The table lists the change in volume per atom and distance to the site's neighbours of 10 point defects in crystals that contain nitrogen. All values were calculated with PET-OMAD-S in UPET.

```json
[
  {"crystal": "SiGe5N8", "crystal structure": "Pm", "defect": "10% Al", "change in volume (%)": 0.2, "mean distance to neighbours (Å)": 1.8559},
  {"crystal": "YScInN3", "crystal structure": "Cmcm", "defect": "S-doped, cell of 24 atoms", "change in volume (%)": 4.8, "mean distance to neighbours (Å)": 2.5428},
  {"crystal": "Sc5InN6", "crystal structure": "C2/m", "defect": "S-doped, cell of 24 atoms", "change in volume (%)": 4.2, "mean distance to neighbours (Å)": 2.4311},
  {"crystal": "Zr4CN3", "crystal structure": "Pm-3m", "defect": "25% Pb", "change in volume (%)": 7.8, "mean distance to neighbours (Å)": 2.3485},
  {"crystal": "Al2Ga2AsPN2", "crystal structure": "P2", "defect": "Si-doped, cell of 32 atoms", "change in volume (%)": 0.3, "mean distance to neighbours (Å)": 2.3859},
  {"crystal": "HfWN2", "crystal structure": "P-6m2", "defect": "25% O", "change in volume (%)": 1.4, "mean distance to neighbours (Å)": 2.3127},
  {"crystal": "TaMoN2", "crystal structure": "P3m1", "defect": "6.25% C", "change in volume (%)": 0.4, "mean distance to neighbours (Å)": 2.1579},
  {"crystal": "Ta3VW2N6", "crystal structure": "Pmm2", "defect": "8.33% O", "change in volume (%)": 0.3, "mean distance to neighbours (Å)": 2.2339},
  {"crystal": "V3Ga3N8", "crystal structure": "P-6", "defect": "O-doped, cell of 28 atoms", "change in volume (%)": 0.3, "mean distance to neighbours (Å)": 1.8862},
  {"crystal": "Ta2Nb3N5", "crystal structure": "P-6m2", "defect": "20% O", "change in volume (%)": 0.5, "mean distance to neighbours (Å)": 2.2704}
]
```

- The distance to the site's neighbours and the change in volume per atom tend to rise together. There may be exceptions.
- Not every pair follows the trend. For Si-doped Al2Ga2AsPN2, the distance to the site's neighbours is 2.3859 Å and the change in volume per atom is 0.3 %. For Ta2Nb3N5 with 20% O, they are 2.2704 Å and 0.5 %. So Si-doped Al2Ga2AsPN2 has the larger distance to the site's neighbours but the smaller change in volume per atom.
- S-doped Sc5InN6 and Zr4CN3 with 25% Pb are another exception. S-doped Sc5InN6 has the larger distance to the site's neighbours, with 2.4311 Å against 2.3485 Å. Yet its change in volume per atom of 4.2 % is smaller than that of Zr4CN3 with 25% Pb, which is 7.8 %.
- The largest distance to the site's neighbours in the table belongs to S-doped YScInN3, at 2.5428 Å. The smallest belongs to SiGe5N8 with 10% Al, at 1.8559 Å.